Using UPET 0.3.1 with PET-OMAD-S, the distance to the site's neighbours and change in volume per atom were calculated for 9 point defects in crystals that contain lanthanum, and the results are collected in the table below.

```
crystal	crystal structure	defect	mean distance to neighbours (Å)	change in volume (%)
Ba2LaTaO6	R-3	16.7% F	2.24	3.18
LaCu2Si2	I4/mmm	25% Pd	2.45	1.98
LaRhSi3	I4mm	16.7% Ga	2.64	1.95
RbLaGe2O6	P4/mmm	8.33% N	1.94	0.64
LaZn	CsCl type	Cu-doped, cell of 32 atoms	3.13	-0.47
LaPt5	P6/mmm	3.33% Cu	2.64	-0.52
LaB12	Fm-3m	2.08% N	1.70	-0.58
LaOs4As12	Im-3	P-doped, cell of 34 atoms	2.43	-0.64
LaRhAs	I4_1md	25% Si	2.28	-0.90
```

Cu-doped LaZn has the largest distance to the site's neighbours in the table (3.13 Å), while the smallest distance to the site's neighbours belongs to LaB12 with 2.08% N (1.70 Å). In this table, there is no clear relation between the change in volume per atom and the distance to the site's neighbours.